## Computed shear modulus, transverse speed of sound and volume per atom for a set of crystals that contain ruthenium

We calculated the shear modulus, transverse speed of sound and volume per atom of 14 crystals that contain ruthenium with PET-OMAD-S, using UPET, and the results are collected in the following table.

| crystal | structure | shear modulus (GPa) | transverse speed of sound (km/s) | volume per atom (Å³) |
|---|---|---|---|---|
| Al4Co3Ru | Im-3m | 121 | 4.22 | 11.778 |
| RhRu3 | Cu3Au type | 210 | 4.08 | 13.375 |
| Al8Ru3Os | Immm | 111 | 3.93 | 13.693 |
| Al2Ru3Si | P-3m1 | 111 | 3.64 | 12.755 |
| Al8RuOs3 | Immm | 115 | 3.59 | 13.755 |
| TiAlIrRu | F-43m | 125 | 3.35 | 13.743 |
| Al2CuRu3 | P-3m1 | 89 | 3.15 | 12.915 |
| RuMoSi | half-Heusler | 75 | 3.10 | 15.848 |
| AlRu4Ge3 | Im-3m | 92 | 3.01 | 13.287 |
| Ru3MoGe4 | R3 | 87 | 2.95 | 14.326 |
| Ga3NiRu2 | P-3m1 | 83 | 2.87 | 12.851 |
| Pd3Ru | Cu3Au type | 99 | 2.84 | 14.185 |
| Sc4Cu3Ru | Im-3m | 45 | 2.74 | 16.316 |
| ZrRuSb | half-Heusler | 25 | 1.71 | 20.496 |

The transverse speed of sound is highest for Al4Co3Ru (4.22 km/s) and lowest for ZrRuSb (1.71 km/s). The data suggest that the shear modulus is generally higher in crystals whose transverse speed of sound is higher. One departure from the trend involves RuMoSi and Pd3Ru: RuMoSi has the higher transverse speed of sound of the two (3.10 km/s versus 2.84 km/s) but the lower shear modulus (75 GPa versus 99 GPa). Those 7 crystals that contain aluminium show a mean transverse speed of sound of 3.56 km/s, whereas the others show 2.90 km/s.